For 9 crystals of four elements, the table reports the effective electron mass and band gap as calculated with PBEsol+D3(BJ) in VASP. The crystal structures come from an earlier relaxation with a different method, r2SCAN. The formula gives the mean atomic mass directly. It is not an outcome of the calculations.

```
crystal,electron mass (mₑ),band gap (eV),mean atomic mass (u)
SiBPN4 (R3),1.567,4.13,18.0
CsRbBr2O6 (R3m),0.866,3.98,47.4
CaMgCdO3 (C2/m),0.319,1.66,37.5
Sr2SiGeO6 (Fm-3m),0.242,1.32,37.2
BaSn2PbO6 (P4/mmm),0.225,1.10,67.8
Al4GaP4N (Imm2),0.193,0.52,31.6
BaCaSn2O6 (P4/mmm),0.193,1.24,51.1
MgZnCdO3 (Cm),0.191,0.94,41.7
MgZn7Se2S6 (P3m1),0.153,1.49,52.0
```

The table shows a tendency for the effective electron mass to be larger when the band gap is larger. MgZn7Se2S6 runs against this trend. Its band gap is larger than that of BaSn2PbO6 (1.49 eV against 1.10 eV), yet its effective electron mass is smaller (0.153 mₑ against 0.225 mₑ). Of all entries, SiBPN4 has the largest effective electron mass (1.567 mₑ) and MgZn7Se2S6 the smallest effective electron mass (0.153 mₑ).